### Calculated band gap and electron affinity for films with (100) faces

The band gap and electron affinity given here for 12 films with (100) faces were obtained by calculation, using r2SCAN+rVV10 as implemented in the unnamed code. The calculations use structures that had first been relaxed with PBEsol.

```
crystal	crystal structure	film	band gap (eV)	electron affinity (eV)
HfO2(100)	Pca2_1	10.5 Å	4.60	2.889
ZrO2(100)	–	8 Å, O at the surface	4.04	3.614
SiGeN2O(100)	P2_1	14.4 Å	3.54	3.524
Zr3S2O4(100)	–	8 Å, S at the surface	1.67	5.217
NaLiAl2Se4(100)	C222_1	9.1 Å	1.39	3.653
SrYCoO4(100)	I4mm	3.7 Å	1.05	2.553
Ga5Sb3AsP(100)	–	8 Å, P at the surface	1.02	3.980
TaCrO4(100)	Pmn2_1	9.1 Å	1.00	4.520
Ga5Sb3As2(100)	–	8 Å, As at the surface	0.96	3.960
Mg4ZnO5(100)	C2/m	8.6 Å	0.44	4.032
Al3Ga2Sb5(100)	C2	14.6 Å	0.41	4.212
TiVO4(100)	P-42_1m	9.1 Å	0.32	5.469
```

Looking at the electron affinity and the band gap side by side, one tends to fall as the other rises. Zr3S2O4(100) and Ga5Sb3As2(100) go against this tendency. The electron affinity of Zr3S2O4(100) (5.217 eV) is larger than that of Ga5Sb3As2(100) (3.960 eV), yet its band gap (1.67 eV) is larger than the band gap of Ga5Sb3As2(100) (0.96 eV). The same kind of exception appears for ZrO2(100) and SrYCoO4(100). Although ZrO2(100) has the larger electron affinity, with 3.614 eV against 2.553 eV, the band gap of ZrO2(100) is larger, at 4.04 eV compared with 1.05 eV for SrYCoO4(100). Although ZrO2(100) and NaLiAl2Se4(100) are almost equal in electron affinity (3.614 eV against 3.653 eV), the band gap of ZrO2(100) is 4.04 eV and that of NaLiAl2Se4(100) is 1.39 eV.